Calculated bulk modulus, maximum atomic spin moment and Fermi velocity for crystals of two elements

The table below lists the bulk modulus, maximum atomic spin moment and Fermi velocity of 6 crystals of two elements. All values were calculated with PBE in VASP 6.6.1.

| crystal | structure | bulk modulus (GPa) | max. spin moment of an atom (μB) | mean Fermi velocity (×10⁵ m/s) |
|---|---|---|---|---|
| GdTl3 | Cu3Au type | 43.8 | 6.767 | 4.5 |
| MnCd | CsCl type | 71.2 | 3.706 | 4.0 |
| TaFe3 | Fm-3m | 213.2 | 2.593 | 3.3 |
| CoCu | P4/nmm | 161.8 | 1.585 | 3.5 |
| CuRh | CsCl type | 184.2 | 0.807 | 3.2 |
| VN | rock salt | 315.8 | 0.327 | 4.3 |

The bulk modulus ranges from 43.8 GPa for GdTl3 to 315.8 GPa for VN. The bulk modulus and the maximum atomic spin moment tend to run in opposite directions here. Where the bulk modulus is higher, the maximum atomic spin moment is mostly smaller. TaFe3 and CoCu show an exception. The bulk modulus is higher for TaFe3 (213.2 GPa, against 161.8 GPa for CoCu), yet the maximum atomic spin moment of TaFe3 is larger: 2.593 μB against 1.585 μB.